A table of work function and density of states near the Fermi level for films with (001) faces

For 9 films with (001) faces I computed the work function and density of states near the Fermi level with PBE in GPAW. The table gives the results. Before these calculations, the structures were relaxed with PBEsol.

| crystal | crystal structure | film | work function (eV) | DOS within 0.2 eV of the Fermi level (states/eV per atom) |
|---|---|---|---|---|
| AlCu3Sn(001) | – | 8 Å, Sn at the surface | 4.30 | 0.303 |
| BeAu(001) | P2_13 | 7.0 Å | 4.27 | 0.250 |
| FeB(001) | Pnma | 4.0 Å | 4.78 | 0.384 |
| VNi2(001) | – | 8 Å, Ni at the surface | 4.88 | 1.407 |
| Al2Cu3(001) | C2/m | 8.5 Å | 4.24 | 0.319 |
| ZrN(001) | rock salt | 6.8 Å | 2.28 | 0.314 |
| TiN(001) | rock salt | 10.5 Å | 2.93 | 0.415 |
| GaIn2(001) | I4/mmm | 6.3 Å | 4.05 | 0.574 |
| ScBi(001) | rock salt | 15.0 Å | 4.12 | 0.192 |

Knowing the density of states near the Fermi level of a crystal here says little about its work function. The highest density of states near the Fermi level I found is that of VNi2(001) (1.407 states/eV per atom). The lowest density of states near the Fermi level is that of ScBi(001) (0.192 states/eV per atom). For Al2Cu3(001) the density of states near the Fermi level is 0.319 states/eV per atom and the work function 4.24 eV. For ZrN(001) the density of states near the Fermi level is similar at 0.314 states/eV per atom, but the work function is clearly different at 2.28 eV.